For this exercise, 7 crystals of space group P-3m1 that contain antimony were calculated with PET-OMAD-S in UPET, and the table gives their basal-plane thermal expansion coefficient at 300 K, Young's modulus and maximum zone-centre phonon frequency without LO shift.

```
crystal,basal-plane thermal expansion coefficient at 300 K (×10⁻⁶/K),Young's modulus (GPa),"max. phonon at Γ, no LO shift (cm⁻¹)"
NiCuSb2,15.1,106.23,232
CuPtSb2,18.3,90.52,211
CuPdSb2,17.8,80.52,220
CaMg2Sb2,10.7,65.18,240
SrMg2Sb2,9.2,62.47,233
Mg3Sb2,15.7,50.55,243
CaCd2Sb2,19.3,48.13,166
```

Of the crystals in the table, CaCd2Sb2 has the largest basal-plane thermal expansion coefficient at 300 K, 19.3 ×10⁻⁶/K, and SrMg2Sb2 the smallest, 9.2 ×10⁻⁶/K. Here the maximum zone-centre phonon frequency without LO shift and the basal-plane thermal expansion coefficient at 300 K tend to move in opposite directions.

Not every pair follows this. Although Mg3Sb2 has a higher maximum zone-centre phonon frequency without LO shift than SrMg2Sb2 (243 cm⁻¹ against 233 cm⁻¹), its basal-plane thermal expansion coefficient at 300 K is larger (15.7 ×10⁻⁶/K against 9.2 ×10⁻⁶/K). Averaged over the 3 crystals that contain magnesium, the basal-plane thermal expansion coefficient at 300 K is 11.9 ×10⁻⁶/K, against 17.6 ×10⁻⁶/K for the remaining crystals.